For 9 point defects in crystals that contain phosphorus, the table gives the maximum gap near the Fermi level and substitution energy as we calculate them with PBE, using VASP 6.6.1.

| crystal | crystal structure | defect | max. gap near the Fermi level (eV) | substitution energy (eV) |
|---|---|---|---|---|
| Al2AsP | P-4m2 | Ti-doped, cell of 32 atoms | 0.879 | 0.91 |
| Al7As4P3 | C2 | Mg-doped, cell of 28 atoms | 1.480 | 1.03 |
| AlB2P3 | Cmc2_1 | Si-doped, cell of 72 atoms | 0.921 | 1.37 |
| KZnP | P6_3/mmc | Ca-doped, −1% biaxial strain in the (0001) plane, cell of 24 atoms | 0.642 | 0.17 |
| Al3AsP2 | Cm | S-doped, cell of 24 atoms | 1.358 | 0.06 |
| AlGa3P4 | Amm2 | S-doped, cell of 32 atoms | 1.390 | 0.60 |
| GaInP2 | Pmn2_1 | Si-doped, −2.25% biaxial strain in the (001) plane, cell of 32 atoms | 0.803 | 1.41 |
| P | – | O-doped, sheet, cell of 32 atoms | 0.765 | −0.48 |
| Al2PN | R3m | Ga-doped, cell of 52 atoms | 0.337 | 0.80 |

Si-doped GaInP2 has the highest substitution energy in the table, 1.41 eV, and O-doped P has the lowest substitution energy, −0.48 eV. For these crystals, the maximum gap near the Fermi level tells us little about the substitution energy: the two show no clear relation. The report treats neutral defects and gives their energies for atom exchange with the pure elements.